## Cobalt-doped crystals that contain ruthenium and their calculated density of states near the Fermi level and substitution energy

The table below collects the density of states near the Fermi level and substitution energy of 6 cobalt-doped crystals that contain ruthenium, all of which were calculated at the PBEsol level with the unnamed code.

| crystal | crystal structure | defect | DOS within 0.4 eV of the Fermi level (states/eV per atom) | substitution energy (eV) |
|---|---|---|---|---|
| NbRu3 | P4/mmm | Co-doped, −1.6% biaxial strain in the (001) plane, cell of 32 atoms | 1.07 | -0.069 |
| ThRu2 | I4_1/amd | Co-doped, +1% biaxial strain in the (001) plane, cell of 24 atoms | 1.14 | 0.025 |
| Ru6WMo | P-6m2 | Co-doped, cell of 24 atoms | 0.95 | 0.057 |
| Ru | fcc | Co-doped, cell of 27 atoms | 1.03 | 0.266 |
| RuB2 | Pmmn | Co-doped, cell of 48 atoms | 0.27 | 0.742 |
| MnRu2Sb | Heusler | Co-doped, cell of 32 atoms | 0.65 | 0.766 |

On the whole, the substitution energy and the density of states near the Fermi level move in opposite directions: where the substitution energy is higher, the density of states near the Fermi level is usually lower. One pair that goes against it is Co-doped ThRu2 and Co-doped NbRu3. Although Co-doped ThRu2 has the higher substitution energy, 0.025 eV compared with -0.069 eV, its density of states near the Fermi level of 1.14 states/eV per atom is higher than the 1.07 states/eV per atom of Co-doped NbRu3. At one end of the range of substitution energies stands Co-doped MnRu2Sb with 0.766 eV, at the other Co-doped NbRu3 with -0.069 eV. The energies of the defects, all of which are neutral, are given for the exchange of atoms with the pure elements.